Calculated here with PBE in Quantum ESPRESSO: mean nearest-neighbour distance and density of states near the Fermi level of 10 films that contain indium, one row per crystal.

```
crystal	crystal structure	film	mean nearest-neighbour distance (Å)	DOS within 0.2 eV of the Fermi level (states/eV per atom)
InSn(110)	P4/mmm	4.7 Å	3.30	0.71
Ti4InSbC2(11-20)	P-6m2	4.8 Å	2.25	0.71
In2Ni3Bi2(001)	C2/m	15.6 Å	2.64	0.64
In3NiAg(11-20)	P3m1	4.6 Å	2.71	0.59
In2Ir(010)	Fddd	5.0 Å	2.68	0.54
InBi(100)	–	10 Å, Bi at the surface	3.18	0.40
In3Pd2(10-10)	P-3m1	12.0 Å	2.75	0.40
In2BiAs(100)	–	10 Å, As at the surface	2.86	0.30
Sc4In2SbN5(10-10)	–	11 Å, Sb at the surface	2.24	0.29
GaInP2(11-20)	R-3m	7.6 Å	2.46	0.29
```

Knowing the mean nearest-neighbour distance of a crystal here says little about its density of states near the Fermi level.